For 12 crystals that contain ruthenium, the density, c-axis product of resistivity and mean free path and electron–phonon coupling constant were calculated with r2SCAN, using the unnamed plane-wave code. The results are collected in the table that follows.

\begin{tabular}{lrrr}
\hline
crystal & density (g/cm³) & c-axis product of resistivity and mean free path (×10⁻¹⁶ Ω m²) & electron–phonon coupling λ \\
\hline
Al2Ru (P4/mmm) & 5.151 & 12.9 & 0.3 \\
Al3NiCuRu (P3m1) & 6.647 & 9.6 & 0.5 \\
Al2CoRu (P4/mmm) & 7.193 & 13.7 & 0.2 \\
Ti2RuMo (P4/mmm) & 8.081 & 8.6 & 0.5 \\
LaRu2Ge2 (I4/mmm) & 8.582 & 10.4 & 0.3 \\
AlRu5 (P-6m2) & 10.865 & 23.8 & 0.4 \\
NiRu (P4/nmm) & 10.981 & 6.3 & 0.5 \\
NiRu (P4/mmm) & 11.012 & 4.5 & 0.5 \\
NiRu2 (P-62m) & 11.458 & 5.5 & 0.5 \\
Ru3Mo (P-6m2) & 11.817 & 6.5 & 0.8 \\
TaRuGe (P-6m2) & 12.867 & 6.2 & 0.8 \\
PtRu2 (P-62m) & 15.618 & 4.8 & 0.7 \\
\hline
\end{tabular}

The table points to an inverse tendency: the density mostly declines as the c-axis product of resistivity and mean free path grows. One departure from the rule concerns AlRu5 and Al3NiCuRu. Although AlRu5 has the larger c-axis product of resistivity and mean free path (23.8 ×10⁻¹⁶ Ω m², compared with 9.6 ×10⁻¹⁶ Ω m²), its density of 10.865 g/cm³ is higher than the 6.647 g/cm³ of Al3NiCuRu. The comparison of TaRuGe with NiRu (P4/mmm) yields a further exception. Here TaRuGe shows the larger c-axis product of resistivity and mean free path, 6.2 ×10⁻¹⁶ Ω m² against 4.5 ×10⁻¹⁶ Ω m² for NiRu (P4/mmm), and still its density is higher, namely 12.867 g/cm³ rather than 11.012 g/cm³. The c-axis product of resistivity and mean free path ranges from 4.5 ×10⁻¹⁶ Ω m² for NiRu (P4/mmm) to 23.8 ×10⁻¹⁶ Ω m² for AlRu5. Separating out the 4 crystals that contain aluminium gives an average c-axis product of resistivity and mean free path of 15.0 ×10⁻¹⁶ Ω m² for this group and 6.6 ×10⁻¹⁶ Ω m² for all others.